Exercise: mean nearest-neighbour distance, elastic constant C33 and density for a set of crystals of four elements

Consider the following 8 crystals of four elements. Their mean nearest-neighbour distance, elastic constant C33 and density were calculated using UPET 0.3.1 at the PET-OMat-S level, and the results are given in the table. The mean atomic mass is not a result of the calculations. It follows directly from the chemical formula.

| crystal | structure | mean atomic mass (u) | mean nearest-neighbour distance (Å) | C33 (GPa) | density (g/cm³) |
|---|---|---|---|---|---|
| AlIn7Sb5As3 | P3m1 | 104.02 | 2.7384 | 85 | 5.22 |
| Hf2Ti2CrC5 | R-3m | 56.48 | 2.1899 | 414 | 8.68 |
| ZrCo6Ge5Sn | P-6m2 | 71.28 | 2.4752 | 398 | 8.60 |
| HfTi4CN4 | R3m | 43.80 | 2.1571 | 447 | 7.14 |
| GdCo2GeSn | I4mm | 93.29 | 2.5295 | 147 | 8.60 |
| Al3Ga2SbAs4 | I-4m2 | 64.18 | 2.5141 | 93 | 4.28 |
| SrHfBi2Sb4 | P4/mmm | 146.39 | 3.2715 | 70 | 8.54 |
| Ga4InSb3P2 | R3m | 82.09 | 2.5256 | 107 | 4.98 |

At one end of the range of elastic constants C33 stands HfTi4CN4, with 447 GPa. At the other end is SrHfBi2Sb4, with 70 GPa. As a general tendency, where the mean nearest-neighbour distance is larger, the elastic constant C33 is lower. Compare GdCo2GeSn with Al3Ga2SbAs4: GdCo2GeSn has the larger mean nearest-neighbour distance, 2.5295 Å as against 2.5141 Å, and yet its elastic constant C33 (147 GPa) is higher than that of Al3Ga2SbAs4 (93 GPa). The 4 crystals that contain antimony have a mean elastic constant C33 of 89 GPa, while the others average 352 GPa. With mean nearest-neighbour distances of 2.4752 Å and 2.5141 Å, ZrCo6Ge5Sn and Al3Ga2SbAs4 are close in mean nearest-neighbour distance. Their elastic constants C33, however, are 398 GPa and 93 GPa respectively.

Calculations of this kind do not show whether all of these crystals can be made, and some of them exist only on paper.